The table below lists effective hole mass and minimum direct gap for 12 crystals that contain silicon. These are calculated values, obtained with LDA using VASP. All structures used here come from an earlier relaxation with PBE. The average atomic mass is just a consequence of the composition, so it is not an output of the calculations.

| crystal | structure | hole mass (mₑ) | minimum direct gap (eV) | mean atomic mass (u) |
|---|---|---|---|---|
| Si7Ge8Sn | Cm | 0.10 | 0.309 | 56 |
| Si7Ge3 | Cm | 0.17 | 0.777 | 41 |
| Mg2SiSnN4 | I-4 | 1.07 | 2.305 | 31 |
| Si3Se2O4 | C2 | 1.29 | 2.464 | 34 |
| SiSn3O8 | Immm | 1.39 | 1.165 | 43 |
| MgSiO3 | R3c | 1.80 | 4.981 | 20 |
| TiSi2O6 | C222 | 2.06 | 4.121 | 22 |
| HfSi2GeO8 | I-4m2 | 2.08 | 1.226 | 36 |
| ZrHfSi2O8 | Cmm2 | 2.18 | 2.730 | 38 |
| ScInSi2O7 | C2 | 2.35 | 3.332 | 30 |
| Al2SiO5 | Pnma | 2.42 | 4.956 | 20 |
| SnSiO4 | P6_3 | 2.99 | 2.885 | 35 |

Looking at the effective hole mass, the range runs from 0.10 mₑ for Si7Ge8Sn up to 2.99 mₑ for SnSiO4. If you compare minimum direct gaps and effective hole masses, the crystals with the larger minimum direct gaps mostly also have the larger effective hole masses. The trend does not hold everywhere. MgSiO3 has a larger minimum direct gap than SnSiO4 (4.981 eV vs. 2.885 eV), and still its effective hole mass (1.80 mₑ) is smaller than that of SnSiO4 (2.99 mₑ). Among the crystals, 9 contain oxygen. Their average effective hole mass is 2.06 mₑ, against 0.45 mₑ for the rest of the table.